This table holds the calculated elastic constant C33 and volume per atom of 14 crystals of space group R-3m. The calculations were done in UPET at the PET-MAD-S 1.6 level.

| crystal | C33 (GPa) | volume per atom (Å³) |
|---|---|---|
| Ba4CdHgSn2 | 57.73 | 37.70 |
| ZnPbTe2 | 79.19 | 28.77 |
| YHf2 | 135.34 | 25.12 |
| CuBiCl4 | 32.98 | 23.99 |
| TiSn3S8 | 96.34 | 22.87 |
| GeSnS2 | 84.88 | 22.28 |
| SiGe | 155.45 | 21.39 |
| Al4CuPt | 192.60 | 16.65 |
| Ta2AlC | 236.57 | 14.32 |
| ZrTaB2 | 312.27 | 13.44 |
| Hf3MoC4 | 417.41 | 11.81 |
| Sc3In2N5 | 387.02 | 11.78 |
| MgZn3C4N8 | 378.20 | 10.63 |
| NaLi4F5 | 140.93 | 8.84 |

The volume per atom is largest for Ba4CdHgSn2 (37.70 Å³) and smallest for NaLi4F5 (8.84 Å³). On the whole, a larger volume per atom tends to come with a lower elastic constant C33. ZrTaB2 and NaLi4F5 go against this tendency. With a volume per atom of 13.44 Å³, ZrTaB2 is above NaLi4F5 (8.84 Å³), while the elastic constant C33 of ZrTaB2, 312.27 GPa, is higher than that of NaLi4F5, 140.93 GPa. If you take only the 3 crystals that contain tin, the mean volume per atom is 27.62 Å³, compared with 16.98 Å³ for the rest.